Each row is one of 13 films with (010) faces. The columns give surface energy, ionisation energy and minimum direct gap. Every value was calculated with r2SCAN, using GPAW 26.7.0.

```json
[
  {"crystal": "RbK2Cl3(010)", "crystal structure": "Immm", "film": "9.5 Å", "surface energy (J/m²)": 0.1, "ionisation energy (eV)": 6.425, "minimum direct gap (eV)": 5.6},
  {"crystal": "ZnHg2Te3(010)", "crystal structure": "Imm2", "film": "20.0 Å", "surface energy (J/m²)": 0.2, "ionisation energy (eV)": 5.174, "minimum direct gap (eV)": 0.7},
  {"crystal": "Cd4TeSeS2(010)", "crystal structure": "Cm", "film": "8.6 Å", "surface energy (J/m²)": 0.3, "ionisation energy (eV)": 5.965, "minimum direct gap (eV)": 1.9},
  {"crystal": "CaCl2(010)", "crystal structure": "Pnnm", "film": "9.6 Å", "surface energy (J/m²)": 0.3, "ionisation energy (eV)": 8.129, "minimum direct gap (eV)": 6.0},
  {"crystal": "PbF2(010)", "crystal structure": "Pnma", "film": "9.6 Å", "surface energy (J/m²)": 0.4, "ionisation energy (eV)": 6.328, "minimum direct gap (eV)": 4.7},
  {"crystal": "Al2InSb3(010)", "crystal structure": "Imm2", "film": "6.7 Å", "surface energy (J/m²)": 0.7, "ionisation energy (eV)": 5.000, "minimum direct gap (eV)": 0.8},
  {"crystal": "Al3Sb2As(010)", "crystal structure": "Imm2", "film": "12.7 Å", "surface energy (J/m²)": 0.7, "ionisation energy (eV)": 5.161, "minimum direct gap (eV)": 1.4},
  {"crystal": "AlGaInAs3(010)", "crystal structure": "Imm2", "film": "6.2 Å", "surface energy (J/m²)": 0.8, "ionisation energy (eV)": 5.249, "minimum direct gap (eV)": 1.1},
  {"crystal": "V2O5(010)", "crystal structure": "Pmmn", "film": "11.6 Å", "surface energy (J/m²)": 0.8, "ionisation energy (eV)": 6.902, "minimum direct gap (eV)": 1.9},
  {"crystal": "Al6SbAs3P2(010)", "crystal structure": "Cm", "film": "6.1 Å", "surface energy (J/m²)": 0.8, "ionisation energy (eV)": 5.536, "minimum direct gap (eV)": 1.5},
  {"crystal": "Al4AsP3(010)", "crystal structure": "Cm", "film": "9.8 Å", "surface energy (J/m²)": 1.0, "ionisation energy (eV)": 5.863, "minimum direct gap (eV)": 1.5},
  {"crystal": "HfSiO4(010)", "crystal structure": "Cmmm", "film": "9.8 Å", "surface energy (J/m²)": 1.6, "ionisation energy (eV)": 7.025, "minimum direct gap (eV)": 1.8},
  {"crystal": "ZrHfO4(010)", "crystal structure": "Pc", "film": "15.1 Å", "surface energy (J/m²)": 2.0, "ionisation energy (eV)": 7.339, "minimum direct gap (eV)": 4.0}
]
```

For minimum direct gap, CaCl2(010) leads with 6.0 eV. ZnHg2Te3(010) comes last with 0.7 eV. The trend is positive. A higher ionisation energy usually comes with a larger minimum direct gap. Compare HfSiO4(010) with PbF2(010). The ionisation energy of HfSiO4(010) is higher, at 7.025 eV against 6.328 eV. The minimum direct gap of HfSiO4(010) is smaller, at 1.8 eV against 4.7 eV. This breaks the trend. The tendency also breaks for ZrHfO4(010) and RbK2Cl3(010). ZrHfO4(010) leads in ionisation energy with 7.339 eV to 6.425 eV. Its minimum direct gap of 4.0 eV is nonetheless smaller than the 5.6 eV found for RbK2Cl3(010). Mean minimum direct gap: 1.3 eV for the 5 crystals that contain aluminium, 3.3 eV for all others.